This section looks at 7 crystals that contain nitrogen. For each of them, the density and formation energy were calculated with rev-vdW-DF2, using Quantum ESPRESSO 7.5.

| crystal | structure | density (g/cm³) | formation energy (eV/atom) |
|---|---|---|---|
| AlB5N6 | Amm2 | 2.31 | −1.0803 |
| BN | wurtzite | 3.46 | −1.3514 |
| GaB2N3 | Amm2 | 3.57 | −0.8869 |
| B3SbN2 | P31m | 3.63 | −0.2638 |
| GaBN2 | Amm2 | 3.98 | −0.6127 |
| BaPbC2S2N2Cl2 | Pm | 4.06 | −0.8153 |
| Ga2BN3 | Amm2 | 4.46 | −0.5341 |

Crystals with a higher formation energy mostly have a higher density as well, although this is a tendency and not a strict rule. B3SbN2 departs from this tendency: its formation energy is higher than that of BaPbC2S2N2Cl2 (−0.2638 eV/atom against −0.8153 eV/atom), yet its density is lower (3.63 g/cm³ against 4.06 g/cm³).